# Calculated elastic constant C44, mean nearest-neighbour distance and elastic constant C11 of crystals of three elements

The following table gives elastic constant C44, mean nearest-neighbour distance and elastic constant C11 for 21 crystals of three elements. These are calculated values, obtained with UPET 0.3.1 at the PET-OMat-S level.

| crystal | C44 (GPa) | mean nearest-neighbour distance (Å) | C11 (GPa) |
|---|---|---|---|
| Li3CrS4 (P-43m) | 1.94 | 2.25 | 27.51 |
| GaAuTe2 (P-3m1) | 1.89 | 2.93 | 54.48 |
| Ga3In2Sb5 (R3m) | 19.56 | 2.73 | 71.48 |
| InAgSe2 (P4/nmm) | 7.79 | 2.76 | 81.92 |
| YScPb (I4/mmm) | 31.85 | 3.14 | 83.38 |
| Al2CuAg (Heusler) | 17.79 | 2.69 | 84.33 |
| Ga5InAs6 (P3m1) | 30.50 | 2.50 | 105.59 |
| Zn4As2S (P4/mmm) | 27.48 | 2.56 | 107.31 |
| ZnBe3Se4 (P-43m) | 54.44 | 2.29 | 110.41 |
| YGaN2 (P-6m2) | 85.63 | 2.19 | 171.19 |
| Mn2Fe2Co (I4mm) | 120.52 | 2.43 | 227.25 |
| Mn3CrGe4 (R3) | 85.27 | 2.44 | 229.98 |
| CoNi2Pd (I-4m2) | 106.82 | 2.57 | 235.28 |
| MnCo2Ge (Heusler) | 128.68 | 2.48 | 270.59 |
| CoCuPt2 (R3m) | 59.69 | 2.58 | 358.49 |
| TaPt2Mo5 (P-4m2) | 51.97 | 2.58 | 393.09 |
| MoSeO2 (P4/mmm) | 40.42 | 2.06 | 396.70 |
| Hf2VC3 (I4/mmm) | 154.35 | 2.17 | 463.94 |
| NbMoN2 (P-3m1) | 241.78 | 2.20 | 491.81 |
| TaW4N5 (P-6m2) | 91.28 | 2.21 | 595.91 |
| Ta4CN2 (I-4m2) | 156.28 | 2.19 | 666.06 |

Of the crystals listed, NbMoN2 has the highest elastic constant C44 (241.78 GPa) and GaAuTe2 the lowest (1.89 GPa). There is a general tendency for the elastic constant C44 to be higher where the elastic constant C11 is higher. This does not hold for every pair. MoSeO2 has the higher elastic constant C11 (396.70 GPa against 227.25 GPa for Mn2Fe2Co), yet its elastic constant C44 is lower: 40.42 GPa against 120.52 GPa. For the 4 entries that contain nitrogen, the mean elastic constant C44 is 143.74 GPa. The remaining entries have a mean of 55.35 GPa.